We use Quantum ESPRESSO with rSCAN to calculate the net spin moments per atom of 7 crystals of three elements. The table shows the results. For the geometry, we rely on a prior relaxation with PBEsol. Unlike the other columns, the mean atomic mass is not a calculated result but follows from the formula.

| crystal | structure | net moment per atom (μB) | mean atomic mass (u) |
|---|---|---|---|
| Fe6NiPt | P4/mmm | 2.340 | 73.6 |
| FeCoPt2 | Pmmm | 1.551 | 126.2 |
| FeCoNi2 | Pmmm | 1.537 | 58.0 |
| Co2PdPt | Pmmm | 1.237 | 104.8 |
| NiSO4 | Cmcm | 0.333 | 25.8 |
| KCr3O8 | C2/m | 0.250 | 26.9 |
| TiMnO3 | R-3 | 0.000 | 30.2 |

The largest net spin moment per atom we find is that of Fe6NiPt, 2.340 μB, and the smallest net spin moment per atom is that of TiMnO3, 0.000 μB. Most crystals follow one pattern here: the larger the net spin moment per atom, the higher the mean atomic mass. The trend breaks for NiSO4 and TiMnO3. Although the net spin moment per atom of NiSO4 is larger (0.333 μB, compared with 0.000 μB for TiMnO3), the mean atomic mass of NiSO4 is lower (25.8 u, compared with 30.2 u). The 3 crystals that contain oxygen have a mean net spin moment per atom of 0.194 μB, while the others average 1.666 μB. FeCoPt2 and FeCoNi2 have nearly the same net spin moment per atom (1.551 μB and 1.537 μB), but their mean atomic masses differ clearly (126.2 u and 58.0 u).